Elastic constant C13, linear thermal expansion coefficient at 300 K and elastic constant C33 of crystals of space group I-4m2: calculated values

Calculations with PET-OMAD-S in UPET provided the elastic constant C13, linear thermal expansion coefficient at 300 K and elastic constant C33 of the 14 crystals of space group I-4m2 collected in the following table.

| crystal | C13 (GPa) | linear thermal expansion at 300 K (×10⁻⁶/K) | C33 (GPa) |
|---|---|---|---|
| B3PN2 | 148 | 3 | 583 |
| ScAl2N3 | 144 | 4 | 230 |
| NbNiRuSi2 | 142 | 8 | 349 |
| GaB2SbAs2 | 64 | 5 | 165 |
| Ge5C | 62 | 6 | 137 |
| Si5Sn | 57 | 2 | 111 |
| Al2InSbP2 | 51 | 5 | 92 |
| AlGa2SbAs2 | 44 | 6 | 85 |
| BeCd2Te2S | 43 | 7 | 74 |
| Ga2InSbAs2 | 42 | 7 | 80 |
| GaIn2SbAs2 | 40 | 6 | 71 |
| In3SbAs2 | 39 | 6 | 66 |
| AlGa2Sb3 | 36 | 6 | 73 |
| Ga2InSb3 | 35 | 6 | 66 |

The table shows a tendency for the elastic constant C33 to increase along with the elastic constant C13, such that crystals with a higher elastic constant C13 mostly have a higher elastic constant C33. A counterexample is provided by ScAl2N3 and NbNiRuSi2. With an elastic constant C13 of 144 GPa, ScAl2N3 exceeds the 142 GPa of NbNiRuSi2 in this respect, yet its elastic constant C33 is lower: 230 GPa, as opposed to 349 GPa for NbNiRuSi2. The values of the elastic constant C13 span the interval between 35 GPa, found for Ga2InSb3, and 148 GPa, found for B3PN2. Taken as a group, the 8 crystals that contain antimony reach a mean elastic constant C13 of 44 GPa. The mean for the rest of the table is 99 GPa.